**Calculated change in volume per atom and maximum atomic spin moment of point defects in crystals that contain nitrogen**

The table covers 7 point defects in crystals that contain nitrogen. Its columns give the change in volume per atom and maximum atomic spin moment, as calculated with r2SCAN in the unnamed code.

```
crystal,crystal structure,defect,change in volume (%),max. spin moment of an atom (μB)
Mg2InSbN4,Pmn2_1,"Cu-doped, cell of 32 atoms",-0.39,0.561
Si3N4,P31c,"Mg-doped, cell of 28 atoms",3.27,0.460
Si2N2O,Cmc2_1,"Au-doped, cell of 40 atoms",1.37,0.259
AlIn2BN4,I-4,"Zn-doped, cell of 40 atoms",-1.18,0.106
Mg3BN3,P6_3/mmc,25% Ge,2.58,0.211
GaN,zinc blende,6.25% Cr,0.38,2.418
Li2MnN2,P-3m1,12.5% C,1.53,2.679
```

These crystals show no clear trend in the maximum atomic spin moment with the change in volume per atom.